For 16 crystals of space group C2/m that contain sulfur, the formation energy and mean nearest-neighbour distance are given in the following table. The values were obtained from calculations with r2SCAN+rVV10 in VASP. The column of mean atomic mass was not produced by the calculations. It is simply worked out from the formula.

```
crystal      formation energy (eV/atom)  mean atomic mass (u)  mean nearest-neighbour distance (Å)
CoC2S2N2                          0.057                 25.01                                1.400
CoAsS3                           -0.294                 46.01                                2.273
CoSbS3                           -0.299                 55.37                                2.315
PtReS4                           -0.362                 84.92                                2.388
CoPS3                            -0.366                 37.22                                2.115
CoBiS3                           -0.393                 72.82                                2.312
PtWS4                            -0.448                 84.53                                2.405
PtMoS4                           -0.486                 69.88                                2.406
NbPtSe2S2                        -0.641                 85.01                                2.471
TaPtSe2S2                        -0.644                 99.68                                2.473
Nb2PdS6                          -1.004                 53.84                                2.406
TaWSeS3                          -1.006                 89.99                                2.444
Cd3Bi2S2Cl8                      -1.102                 73.53                                2.604
NbWS4                            -1.121                 67.50                                2.420
NbMoS4                           -1.159                 52.85                                2.422
Mg3Bi2S2Cl8                      -1.418                 55.91                                2.581
```

The largest mean nearest-neighbour distance in the table is found for Cd3Bi2S2Cl8 (2.604 Å), and the smallest mean nearest-neighbour distance for CoC2S2N2 (1.400 Å). A higher formation energy mostly goes with a smaller mean nearest-neighbour distance in this table, but not in every case. An exception to this tendency is formed by TaPtSe2S2 and NbWS4. The formation energy of TaPtSe2S2 is higher (-0.644 eV/atom against -1.121 eV/atom), yet its mean nearest-neighbour distance (2.473 Å) is larger than that of NbWS4 (2.420 Å). A single element is replaced by the next one down its group in the series CoPS3 2.115 Å, CoAsS3 2.273 Å, CoSbS3 2.315 Å, CoBiS3 2.312 Å. Here the mean nearest-neighbour distance does not change in one direction throughout.